Exercise: maximum zone-centre phonon frequency without LO shift, volume per atom and minimum optical phonon frequency for crystals of four elements

This exercise uses 7 crystals of four elements. Their maximum zone-centre phonon frequency without LO shift, volume per atom and minimum optical phonon frequency come from calculations with PBE in GPAW.

```json
[
  {"crystal": "Cs2Cu2IBr5", "structure": "Fmm2", "max. phonon at Γ, no LO shift (cm⁻¹)": 277, "volume per atom (Å³)": 34.8, "min. optical phonon at Γ (cm⁻¹)": 21},
  {"crystal": "GaInBiAs", "structure": "Pmm2", "max. phonon at Γ, no LO shift (cm⁻¹)": 204, "volume per atom (Å³)": 31.3, "min. optical phonon at Γ (cm⁻¹)": 34},
  {"crystal": "CuSbTeSe", "structure": "P3m1", "max. phonon at Γ, no LO shift (cm⁻¹)": 178, "volume per atom (Å³)": 26.0, "min. optical phonon at Γ (cm⁻¹)": 13},
  {"crystal": "Cs2RbBiF6", "structure": "Fm-3m", "max. phonon at Γ, no LO shift (cm⁻¹)": 441, "volume per atom (Å³)": 24.8, "min. optical phonon at Γ (cm⁻¹)": -71},
  {"crystal": "NaBiBr2F2", "structure": "P4mm", "max. phonon at Γ, no LO shift (cm⁻¹)": 282, "volume per atom (Å³)": 20.2, "min. optical phonon at Γ (cm⁻¹)": -43},
  {"crystal": "Li3LaSeC", "structure": "P3m1", "max. phonon at Γ, no LO shift (cm⁻¹)": 498, "volume per atom (Å³)": 16.1, "min. optical phonon at Γ (cm⁻¹)": 86},
  {"crystal": "SrNbAsO6", "structure": "P312", "max. phonon at Γ, no LO shift (cm⁻¹)": 708, "volume per atom (Å³)": 14.0, "min. optical phonon at Γ (cm⁻¹)": 36}
]
```

Of all the crystals, Cs2Cu2IBr5 has the largest volume per atom. It is 34.8 Å³. At the other end stands SrNbAsO6, with 14.0 Å³. There is a trend. A higher maximum zone-centre phonon frequency without LO shift tends to go with a smaller volume per atom. Cs2Cu2IBr5 has a higher maximum zone-centre phonon frequency without LO shift than CuSbTeSe (277 cm⁻¹ against 178 cm⁻¹). Yet its volume per atom is larger: 34.8 Å³ against 26.0 Å³. The maximum zone-centre phonon frequency without LO shift of Cs2Cu2IBr5 is 277 cm⁻¹, close to the 282 cm⁻¹ of NaBiBr2F2. The volume per atom, however, is 34.8 Å³ for Cs2Cu2IBr5 and 20.2 Å³ for NaBiBr2F2. A minus sign in the frequency column marks an imaginary frequency. The table contains at least one such entry. This tells us that the structure is not stable in this form.